Calculated formation energy and volume per atom for crystals that contain zirconium

Below you will find 8 crystals that contain zirconium. Their formation energy and volume per atom were calculated with SevenNet-l3i5, and SevenNet was the program used. The mean atomic mass in the table is not a calculated result. It follows directly from the chemical formula.

<table>
<tr><th>crystal</th><th>structure</th><th>formation energy (eV/atom)</th><th>volume per atom (Å³)</th><th>mean atomic mass (u)</th></tr>
<tr><td>ZrTi3O8</td><td>P-4m2</td><td>−3.10</td><td>12.50</td><td>30.23</td></tr>
<tr><td>Zr3Al3C5</td><td>P6_3/mmc</td><td>−0.60</td><td>12.34</td><td>37.70</td></tr>
<tr><td>ZrCrN2Cl</td><td>F222</td><td>−0.70</td><td>15.13</td><td>41.34</td></tr>
<tr><td>Ba2ZrPbO6</td><td>P4/mmm</td><td>−2.46</td><td>15.91</td><td>66.91</td></tr>
<tr><td>Zr2Co2SbP</td><td>R3m</td><td>−0.77</td><td>17.74</td><td>75.51</td></tr>
<tr><td>MgZrInRu</td><td>F-43m</td><td>−0.17</td><td>19.06</td><td>82.85</td></tr>
<tr><td>Zr2InNi2</td><td>P4/mbm</td><td>−0.52</td><td>17.46</td><td>82.93</td></tr>
<tr><td>ZrSe2</td><td>Pca2_1</td><td>−1.19</td><td>23.59</td><td>83.06</td></tr>
</table>

The largest volume per atom belongs to ZrSe2, at 23.59 Å³. At the other end sits Zr3Al3C5, whose volume per atom of 12.34 Å³ is the smallest in the table. Next, compare volume per atom and mean atomic mass. In this table, a larger volume per atom usually goes along with a higher mean atomic mass. Exceptions do occur, such as ZrTi3O8 compared with Zr3Al3C5. With 12.50 Å³ against 12.34 Å³, ZrTi3O8 has the larger volume per atom, but its mean atomic mass (30.23 u) is lower than that of Zr3Al3C5 (37.70 u).